Here are 20 crystals of four elements, each with its minimum direct gap and effective hole mass. The numbers come from calculations with LAK, run in VASP. These calculations start from structures relaxed with PBEsol.

```json
[
  {"crystal": "Ba2Ag2TeC", "structure": "P-6m2", "minimum direct gap (eV)": 0.368, "hole mass (mₑ)": 0.137},
  {"crystal": "In2CuPS2", "structure": "I-4m2", "minimum direct gap (eV)": 0.572, "hole mass (mₑ)": 0.375},
  {"crystal": "GaInBP3", "structure": "P3m1", "minimum direct gap (eV)": 0.690, "hole mass (mₑ)": 0.298},
  {"crystal": "Sr2NbBiO6", "structure": "P4/mmm", "minimum direct gap (eV)": 0.873, "hole mass (mₑ)": 0.210},
  {"crystal": "Y6ScGaN8", "structure": "P2/m", "minimum direct gap (eV)": 0.934, "hole mass (mₑ)": 0.432},
  {"crystal": "AlGaInAs3", "structure": "P3m1", "minimum direct gap (eV)": 1.009, "hole mass (mₑ)": 0.199},
  {"crystal": "Y6ScInN8", "structure": "P2/m", "minimum direct gap (eV)": 1.078, "hole mass (mₑ)": 0.508},
  {"crystal": "NaInICl", "structure": "P4/mmm", "minimum direct gap (eV)": 1.168, "hole mass (mₑ)": 0.162},
  {"crystal": "AlGa2SbAs2", "structure": "Imm2", "minimum direct gap (eV)": 1.212, "hole mass (mₑ)": 0.173},
  {"crystal": "Ga6SbAsP4", "structure": "Pm", "minimum direct gap (eV)": 1.256, "hole mass (mₑ)": 0.229},
  {"crystal": "Li4PbSe2I2", "structure": "P4/mmm", "minimum direct gap (eV)": 1.363, "hole mass (mₑ)": 0.926},
  {"crystal": "YGaInN3", "structure": "C2/m", "minimum direct gap (eV)": 1.614, "hole mass (mₑ)": 0.705},
  {"crystal": "Ga2InBN4", "structure": "Cm", "minimum direct gap (eV)": 1.707, "hole mass (mₑ)": 0.523},
  {"crystal": "AlGaAsP", "structure": "Pmc2_1", "minimum direct gap (eV)": 2.020, "hole mass (mₑ)": 0.330},
  {"crystal": "YScGaN3", "structure": "P3m1", "minimum direct gap (eV)": 2.426, "hole mass (mₑ)": 0.753},
  {"crystal": "ZrTiGe2O6", "structure": "R3m", "minimum direct gap (eV)": 2.932, "hole mass (mₑ)": 1.420},
  {"crystal": "La2ScAlO6", "structure": "P4/mmm", "minimum direct gap (eV)": 3.532, "hole mass (mₑ)": 0.776},
  {"crystal": "Li2TaNbO6", "structure": "R-3", "minimum direct gap (eV)": 3.605, "hole mass (mₑ)": 1.706},
  {"crystal": "Sc2AlGaN4", "structure": "P3m1", "minimum direct gap (eV)": 3.637, "hole mass (mₑ)": 3.528},
  {"crystal": "Mg2HfSnO6", "structure": "R3", "minimum direct gap (eV)": 4.505, "hole mass (mₑ)": 1.931}
]
```

In most cases, the crystals with the larger effective hole mass also show the larger minimum direct gap. In2CuPS2 and NaInICl go against this tendency. In2CuPS2 has the larger effective hole mass, 0.375 mₑ against 0.162 mₑ. Yet its minimum direct gap is smaller, 0.572 eV against 1.168 eV.

One more pair runs against the pattern, GaInBP3 and AlGa2SbAs2. Of the two, GaInBP3 has the larger effective hole mass, 0.298 mₑ against 0.173 mₑ. Its minimum direct gap is still smaller, at 0.690 eV compared with 1.212 eV for AlGa2SbAs2. The effective hole mass is largest for Sc2AlGaN4 (3.528 mₑ) and smallest for Ba2Ag2TeC (0.137 mₑ).